The table lists maximum zone-centre phonon frequency without LO shift, mean nearest-neighbour distance, minimum optical phonon frequency and formation energy for 11 crystals that contain tantalum, calculated with PET-OMat-S in UPET.

| crystal | max. phonon at Γ, no LO shift (cm⁻¹) | mean nearest-neighbour distance (Å) | min. optical phonon at Γ (cm⁻¹) | formation energy (eV/atom) |
|---|---|---|---|---|
| TaNbVSi6 (P2) | 417.21 | 2.539 | 132.21 | -0.479 |
| TiTaW5Mo (R3m) | 273.04 | 2.736 | 114.47 | -0.067 |
| ZrTaAl4Co6 (Pmm2) | 355.05 | 2.539 | 110.89 | -0.463 |
| TaAgIrMo (Pmm2) | 222.54 | 2.803 | 59.50 | 0.051 |
| LuTaS2 (P-6m2) | 370.62 | 2.542 | -41.72 | -0.965 |
| Ta3Ni4 (R-3) | 241.97 | 2.482 | -41.89 | -0.207 |
| Ta2WSi3 (Cmcm) | 436.45 | 2.521 | -59.90 | 0.139 |
| ZrTa (P-3m1) | 164.37 | 3.020 | -72.93 | 0.236 |
| Hf5Ta3Si8 (Pmm2) | 358.16 | 2.659 | -77.04 | -0.362 |
| SrMgTa2N4 (I-4m2) | 677.77 | 2.189 | -110.01 | -0.767 |
| Zr2Ta3N5 (I4/mmm) | 566.47 | 2.221 | -153.16 | -1.257 |

The formation energy is highest for ZrTa, at 0.236 eV/atom, and lowest for Zr2Ta3N5, at -1.257 eV/atom. By and large, the crystals with the higher maximum zone-centre phonon frequency without LO shift are those with the lower formation energy. Against this tendency, the maximum zone-centre phonon frequency without LO shift of Ta2WSi3 exceeds that of ZrTaAl4Co6 (436.45 cm⁻¹ against 355.05 cm⁻¹), while its formation energy is higher: 0.139 eV/atom against -0.463 eV/atom. Imaginary frequencies are listed as negative values. Where one appears, the structure is not stable in this form.